The following table collects the density and c/a ratio for 11 crystals of the CdI2 type. Every entry comes from a calculation with PBEsol in the unnamed code.

| crystal | density (g/cm³) | c/a |
|---|---|---|
| SnSe2 | 6.4 | 1.51 |
| MnF2 | 4.0 | 1.27 |
| PbI2 | 6.7 | 1.52 |
| TiS2 | 3.7 | 1.62 |
| PtS2 | 8.9 | 1.23 |
| MgI2 | 4.9 | 1.62 |
| PtSe2 | 10.5 | 1.24 |
| HfS2 | 6.6 | 1.57 |
| TaO2 | 9.8 | 1.55 |
| ReTe2 | 10.7 | 1.59 |
| SnS2 | 4.8 | 1.54 |

Compare TaO2 and SnS2. Their c/a ratio is nearly the same (1.55 and 1.54), but their density differs clearly: 9.8 g/cm³ against 4.8 g/cm³. There is no obvious tendency linking c/a ratio and density among these crystals.